For 10 crystals that contain beryllium we calculated the band gap, density, formation energy and mean nearest-neighbour distance with r2SCAN+D3(BJ), running the unnamed code, and the results are summarised below.

| crystal | structure | band gap (eV) | density (g/cm³) | formation energy (eV/atom) | mean nearest-neighbour distance (Å) |
|---|---|---|---|---|---|
| BeHg4Te4Se | R3m | 0.0 | 7.5 | -0.18 | 2.66 |
| BeCu2GeTe2Se2 | C2 | 0.2 | 5.7 | -0.28 | 2.36 |
| BeCu2GeTe3Se | P1 | 0.2 | 5.9 | -0.23 | 2.38 |
| BeCu2GeTe4 | I-4 | 0.2 | 5.9 | -0.18 | 2.49 |
| BeCu2GeTeSe3 | P1 | 0.4 | 5.6 | -0.36 | 2.32 |
| BeCu2GeSe4 | I-4 | 0.7 | 5.5 | -0.44 | 2.29 |
| BeSnP2 | I-42d | 1.2 | 4.0 | -0.29 | 2.26 |
| BeCdSn2P4 | I-4 | 1.2 | 4.5 | -0.21 | 2.32 |
| Na2Be2O3 | P2_1/c | 5.3 | 3.0 | -2.36 | 1.79 |
| BeO | P4_2/mnm | 8.2 | 3.0 | -2.98 | 1.61 |

Crystals with a higher density tend to have a smaller band gap. The mean density is 6.1 g/cm³ for the 5 crystals that contain tellurium and 4.0 g/cm³ for the others.